VASP 6.6.1 calculations at the PBE+U level supplied the lattice parameter b and lattice parameter a of the 6 crystals of space group Fmmm that contain carbon collected here. No calculation is behind the mean atomic mass. The formula of each crystal determines it.

\begin{tabular}{lrrr}
\hline
crystal & b (Å) & mean atomic mass (u) & a (Å) \\
\hline
Gd3Ru8B2C4 & 9.738 & 79 & 5.474 \\
Eu3Rh8C6 & 10.225 & 79 & 5.436 \\
Eu2Au5C4 & 10.673 & 122 & 5.927 \\
LaGd2Ru8C6 & 9.806 & 78 & 5.479 \\
Gd2Rh5C4 & 10.356 & 80 & 5.332 \\
Gd3Ru8C6 & 9.747 & 80 & 5.460 \\
\hline
\end{tabular}

Of all the crystals listed, Eu2Au5C4 has the largest lattice parameter a (5.927 Å) and Gd2Rh5C4 the smallest lattice parameter a (5.332 Å). Set against each other, the lattice parameters a and mean atomic masses of these crystals scatter without a clear pattern.